Calculated density, volume per atom and formation energy of crystals that contain platinum

For this exercise I calculated the density, volume per atom and formation energy of 15 crystals that contain platinum with PBE, running the unnamed code, and collected the results in the table below. The formula alone fixes the mean atomic mass, so this column does not depend on the calculations. Keep in mind that PBE tends to give slightly larger volumes than measured, so the densities here are slightly too low. Whether all of these crystals can be made is not something these calculations show. Some of them exist only on paper.

| crystal | density (g/cm³) | volume per atom (Å³) | formation energy (eV/atom) | mean atomic mass (u) |
|---|---|---|---|---|
| Li2PdPt2SN8 (C2/m) | 7.043 | 11.0 | 0.75 | 46.76 |
| Ti4CrFe2Pt (R3m) | 8.262 | 13.8 | -0.45 | 68.78 |
| Fe2Co2Ni3Pt (P4mm) | 10.561 | 11.8 | -0.10 | 75.09 |
| Ni12PdPt2 (C2/m) | 10.993 | 12.1 | 0.04 | 80.06 |
| Fe2CoPt (Amm2) | 11.896 | 12.8 | -0.09 | 91.43 |
| NiPt5Si5Ge (Pm) | 11.797 | 14.6 | -0.52 | 103.93 |
| MgZn3Cd8Pd2Pt2 (Fmm2) | 9.869 | 18.1 | -0.22 | 107.67 |
| PtRu11 (Pmm2) | 12.998 | 13.9 | 0.00 | 108.90 |
| Sr4AuPt3As4 (P6_3/mmc) | 8.072 | 24.6 | -0.99 | 119.36 |
| Pt8Si5Ge3 (Pm) | 12.475 | 16.0 | -0.59 | 119.93 |
| NiPtTe2 (P-3m1) | 10.320 | 20.5 | -0.19 | 127.24 |
| NiPt2Ru (P4/mmm) | 15.946 | 14.3 | 0.12 | 137.48 |
| PdPtTe2 (P-3m1) | 10.389 | 22.2 | -0.28 | 139.18 |
| ZnCdPt2 (P4/mmm) | 14.720 | 16.0 | -0.45 | 141.99 |
| TaPt2Si (Pmc2_1) | 15.590 | 16.0 | -0.59 | 149.80 |

I see a tendency for mean atomic mass and volume per atom to go up together, with some exceptions. Not every pair fits. The volume per atom of NiPt2Ru is smaller than that of MgZn3Cd8Pd2Pt2 (14.3 Å³ against 18.1 Å³), although the mean atomic mass of NiPt2Ru is higher (137.48 u against 107.67 u). A mean volume per atom of 12.8 Å³ holds for the 3 crystals that contain iron, and one of 16.6 Å³ for all others. No crystal in the table has a volume per atom above that of Sr4AuPt3As4 (24.6 Å³) or below that of Li2PdPt2SN8 (11.0 Å³). With mean atomic mass values of 137.48 u and 139.18 u, NiPt2Ru and PdPtTe2 are hard to tell apart by mean atomic mass. Their volume per atom separates them clearly, 14.3 Å³ against 22.2 Å³.